For 9 crystals that contain iron, the formation energy, band gap on the k-point mesh and maximum atomic spin moment were calculated with PBE+U, using VASP, and are listed below. Gaps under 0.1 eV are given as zero.

| crystal | structure | formation energy (eV/atom) | gap on the k-point mesh (eV) | max. spin moment of an atom (μB) |
|---|---|---|---|---|
| K3MgFe2F9 | Cmmm | -3.06 | 3.53 | 3.79 |
| Rb4ZnFe3F12 | R-3m | -2.77 | 2.62 | 3.78 |
| MgCr4FeO8 | Imm2 | -2.40 | 2.59 | 3.71 |
| ScFe2O4 | I4_1/a | -2.22 | 0.00 | 3.91 |
| KFeW2O8 | P-3m1 | -2.08 | 2.78 | 4.37 |
| VFeCuO4 | C222_1 | -1.74 | 0.88 | 3.72 |
| FeAgGe2O6 | C222 | -1.65 | 1.71 | 4.24 |
| MgFeCo4O8 | I-4m2 | -1.65 | 1.75 | 3.69 |
| BaFe7O9 | Pmm2 | -1.47 | 0.00 | 4.20 |

For the 3 crystals that contain magnesium, the mean band gap on the k-point mesh is 2.62 eV. The remaining entries average 1.33 eV. In most cases, a larger band gap on the k-point mesh goes with a lower formation energy. MgFeCo4O8 and ScFe2O4 depart from this tendency. The band gap on the k-point mesh of MgFeCo4O8 is larger (1.75 eV against 0.00 eV), but its formation energy is higher (-1.65 eV/atom against -2.22 eV/atom).